Crystals of space group Fm-3m that contain tungsten and their density and lattice parameter a

EAM calculations performed in LAMMPS 22 Jul 2025 provide the density and lattice parameter a of the 13 crystals of space group Fm-3m that contain tungsten collected here.

```json
[
  {"crystal": "Cu7W", "density (g/cm³)": 10.64, "a (Å)": 7.32},
  {"crystal": "Au3W", "density (g/cm³)": 18.46, "a (Å)": 6.53},
  {"crystal": "Ag3W", "density (g/cm³)": 12.23, "a (Å)": 6.51},
  {"crystal": "AuW3", "density (g/cm³)": 18.30, "a (Å)": 6.48},
  {"crystal": "AgW3", "density (g/cm³)": 16.45, "a (Å)": 6.43},
  {"crystal": "TiW3", "density (g/cm³)": 15.24, "a (Å)": 6.39},
  {"crystal": "W3Mo", "density (g/cm³)": 16.91, "a (Å)": 6.34},
  {"crystal": "WMo3", "density (g/cm³)": 12.43, "a (Å)": 6.32},
  {"crystal": "CuW3", "density (g/cm³)": 16.66, "a (Å)": 6.26},
  {"crystal": "CoW3", "density (g/cm³)": 16.68, "a (Å)": 6.24},
  {"crystal": "NiW3", "density (g/cm³)": 16.78, "a (Å)": 6.23},
  {"crystal": "FeW3", "density (g/cm³)": 16.94, "a (Å)": 6.20},
  {"crystal": "Fe3W", "density (g/cm³)": 11.90, "a (Å)": 5.81}
]
```

A comparison of the density and lattice parameter a columns reveals no consistent trend. Down the group, the lattice parameter a rises at each step: CuW3 6.26 Å, AgW3 6.43 Å, AuW3 6.48 Å.